What follows is a table of 12 crystals that contain sulfur together with their elastic constant C12, effective electron mass and band gap. The values are not measured but calculated, using PBEsol as implemented in Quantum ESPRESSO.

```
crystal,structure,C12 (GPa),electron mass (mₑ),band gap (eV)
Cd3HgS4,P-4m2,39,0.068,0.52
Cu2HgSiS4,I-42m,77,0.122,0.47
Zn2TeS,P-4m2,30,0.122,0.87
Zn3CdS4,P-43m,64,0.156,1.72
Cu2S,Pn-3m,77,0.198,1.31
ZnAlPS,R3m,54,0.202,1.97
BaPb2S3,P-3m1,30,0.232,1.09
Li2S,antifluorite,20,0.393,3.21
ZnBeS2,P-4m2,36,0.404,2.93
BaCuSF,P4/nmm,37,0.494,1.47
VBS4,I-4,6,0.728,0.52
BPS4,I-4,-2,2.045,2.19
```

A tendency can be seen between the two properties, in that a larger effective electron mass usually comes with a lower elastic constant C12. Compare Cu2S and Cd3HgS4. Although the effective electron mass of Cu2S is larger (0.198 mₑ against 0.068 mₑ), its elastic constant C12 (77 GPa) is higher than the 39 GPa of Cd3HgS4. Averaged over the 3 crystals that contain copper, the elastic constant C12 comes to 64 GPa, compared with 31 GPa for the remainder.